For 15 crystals that contain oxygen I ran PBEsol calculations in CP2K. The table shows the resulting maximum atomic spin moments. Before these calculations, the geometries had already been relaxed with PBE. The mean atomic mass column comes straight from the chemical formula, not from the calculations.

| crystal | structure | max. spin moment of an atom (μB) | mean atomic mass (u) |
|---|---|---|---|
| Fe3SbO7 | R3m | 4.128 | 36.5 |
| Ba2FeMoO6 | Fm-3m | 3.874 | 52.2 |
| La2AlFeO6 | P4/mmm | 3.673 | 45.7 |
| SrNbCrPbO6 | F-43m | 2.898 | 53.6 |
| Li4IrRuO6 | C2 | 1.696 | 34.8 |
| CdNiSi2O6 | C2/c | 1.653 | 32.3 |
| ZnNiSi2O6 | C2/c | 1.649 | 27.6 |
| CaNiSi2O6 | C2/c | 1.646 | 25.1 |
| VO2 | fluorite | 1.289 | 27.6 |
| HfV3O8 | P-4m2 | 1.242 | 38.3 |
| VO2 | I4/m | 1.167 | 27.6 |
| TiTaO4 | P2_1/c | 0.747 | 48.8 |
| La3TiAl2O9 | P-3m1 | 0.724 | 44.2 |
| Ba2MoGeO6 | P4/mmm | 0.000 | 53.9 |
| Sr2TiRuO6 | P4/mbm | 0.000 | 42.0 |

SrNbCrPbO6 and Ba2MoGeO6 have nearly the same mean atomic mass (53.6 u and 53.9 u), but their maximum atomic spin moment differs clearly: 2.898 μB against 0.000 μB. I can't see any clear relation between the mean atomic mass and the maximum atomic spin moment in this table.